Calculations with PET-OMAD-S in UPET 0.3.1 give the density and volume per atom shown here. The set holds 10 crystals of three elements. The calculations do not give the mean atomic mass. It follows directly from the formula.

| crystal | mean atomic mass (u) | density (g/cm³) | volume per atom (Å³) |
|---|---|---|---|
| K5NaSb2 (P3m1) | 57.8 | 2.4 | 39.8 |
| Na2MgSn (P6_3/mmc) | 47.2 | 2.9 | 27.2 |
| CdGeAs2 (P-4m2) | 83.7 | 5.5 | 25.2 |
| MgZn2S3 (I-4m2) | 41.9 | 3.4 | 20.3 |
| LaRuSi3 (I4mm) | 64.8 | 6.1 | 17.6 |
| TaNb4P5 (R-3m) | 70.7 | 7.3 | 16.0 |
| Si3Sn3N8 (Pm) | 39.5 | 5.0 | 13.2 |
| LiAsF6 (R-3) | 24.5 | 3.3 | 12.3 |
| ScGaN2 (Imma) | 35.7 | 5.7 | 10.4 |
| LuMg2B6 (Cmmm) | 32.0 | 5.3 | 10.0 |

In most cases, the mean atomic mass is higher when the volume per atom is larger. This is a tendency, not a law. Not every crystal fits. Na2MgSn has a larger volume per atom than TaNb4P5 (27.2 Å³ against 16.0 Å³), but a lower mean atomic mass (47.2 u against 70.7 u). Another case goes against the trend. Compare K5NaSb2 with CdGeAs2. For volume per atom, K5NaSb2 leads with 39.8 Å³, while CdGeAs2 has 25.2 Å³. For mean atomic mass, the order does not follow: K5NaSb2 has 57.8 u, CdGeAs2 has 83.7 u, so the value for K5NaSb2 is lower. Compare the two ends. K5NaSb2 shows the largest volume per atom, 39.8 Å³. LuMg2B6 shows the smallest volume per atom, 10.0 Å³.